Below are the maximum atomic spin moment and distance to the site's neighbours of 14 point defects in crystals that contain cobalt. The values come from PBE calculations done in VASP 6.6.1, not from measurement.

| crystal | crystal structure | defect | max. spin moment of an atom (μB) | mean distance to neighbours (Å) |
|---|---|---|---|---|
| MnCoNiPd | Pmmm | 25% Zn | 3.44 | 2.65 |
| MnGaCo2 | Heusler | Cd-doped, cell of 32 atoms | 2.85 | 2.58 |
| FeCo | CsCl type | 6.25% Ru | 2.79 | 2.51 |
| TiAlCo2 | P4/mmm | 12.5% Fe | 2.79 | 2.51 |
| CsCoCl3 | P6_3/mmc | Ga-doped, cell of 30 atoms | 2.47 | 2.39 |
| Mn3Co3Ge2 | Amm2 | 25% Zn | 2.07 | 2.57 |
| CoCuPt2 | Pmmm | 25% Pd | 2.01 | 2.69 |
| Co3Cu3Pt2 | P-4m2 | 12.5% Ir | 1.87 | 2.61 |
| Co3Ni2Pt2 | I4/mmm | 10% Ag | 1.80 | 2.69 |
| Co | fcc | Ge-doped, cell of 27 atoms | 1.67 | 2.54 |
| VCo2Sn | Heusler | 25% Al | 1.52 | 2.47 |
| Al2Co | P-3m1 | 12.5% Zn | 1.50 | 2.68 |
| ScTiCo4 | F-43m | Hf-doped, cell of 24 atoms | 0.90 | 2.87 |
| FeCo3S8 | R-3 | P-doped, cell of 24 atoms | 0.83 | 2.24 |

We see no clear connection between the maximum atomic spin moment and the distance to the site's neighbours among these crystals. Averaged over the 3 crystals that contain manganese, the maximum atomic spin moment is 2.79 μB. For the rest it is 1.83 μB. MnCoNiPd with 25% Zn has the largest maximum atomic spin moment in the table, 3.44 μB, and P-doped FeCo3S8 the smallest, 0.83 μB.